Crystals with the zinc-blende structure: minimum direct gap, lattice parameter a and density

In this example, 8 crystals with the zinc-blende structure are compared. Their minimum direct gap, lattice parameter a and density were calculated with PBE+D3, using SIESTA 5.4.2.

```
crystal,minimum direct gap (eV),a (Å),density (g/cm³)
AlAs,1.987,5.728,3.601
AlSb,1.504,6.206,4.135
AlP,3.400,5.500,2.314
GaP,1.787,5.504,4.019
AlN,4.291,4.390,3.219
MgS,3.503,5.692,2.031
CuI,1.560,6.089,5.604
SnC,0.791,5.106,6.524
```

When the crystals are compared in pairs, the one with the higher density usually has the smaller minimum direct gap. An exception to this tendency is formed by AlN and AlP. The density of AlN is higher (3.219 g/cm³ against 2.314 g/cm³), yet its minimum direct gap (4.291 eV) is larger than that of AlP (3.400 eV).